Ionisation energy, band gap and mean nearest-neighbour distance for a set of films that contain chlorine

For this exercise I calculated the ionisation energy, band gap and mean nearest-neighbour distance of 8 films that contain chlorine with LDA, running VASP 6.6.1, and collected the results in the table below.

<table>
<tr><th>crystal</th><th>crystal structure</th><th>film</th><th>ionisation energy (eV)</th><th>band gap (eV)</th><th>mean nearest-neighbour distance (Å)</th></tr>
<tr><td>CsCl(110)</td><td>CsCl type</td><td>14.0 Å</td><td>5.678</td><td>4.6</td><td>3.41</td></tr>
<tr><td>CsTl2Cl3(110)</td><td>–</td><td>8 Å, Tl at the surface</td><td>6.317</td><td>2.2</td><td>3.26</td></tr>
<tr><td>K2BrCl(11-20)</td><td>R-3m</td><td>8.8 Å</td><td>5.885</td><td>4.1</td><td>3.01</td></tr>
<tr><td>InCl(001)</td><td>–</td><td>9 Å, In at the surface</td><td>5.231</td><td>1.5</td><td>2.78</td></tr>
<tr><td>CsICl2(11-20)</td><td>R-3m</td><td>9.0 Å</td><td>5.809</td><td>2.0</td><td>2.76</td></tr>
<tr><td>InAuCl2(001)</td><td>–</td><td>9 Å, Au at the surface</td><td>6.555</td><td>2.5</td><td>2.42</td></tr>
<tr><td>YClO(101)</td><td>P4/nmm</td><td>9.9 Å</td><td>6.675</td><td>4.2</td><td>2.37</td></tr>
<tr><td>Li5Br2Cl3(11-20)</td><td>R-3m</td><td>7.2 Å</td><td>6.629</td><td>4.6</td><td>2.37</td></tr>
</table>

A higher ionisation energy tends to come with a smaller mean nearest-neighbour distance here, although the pattern is not strict. Compare CsTl2Cl3(110) with InCl(001): with ionisation energy values of 6.317 eV and 5.231 eV, the ionisation energy of CsTl2Cl3(110) is higher. Its mean nearest-neighbour distance, however, is larger, at 3.26 Å against 2.78 Å.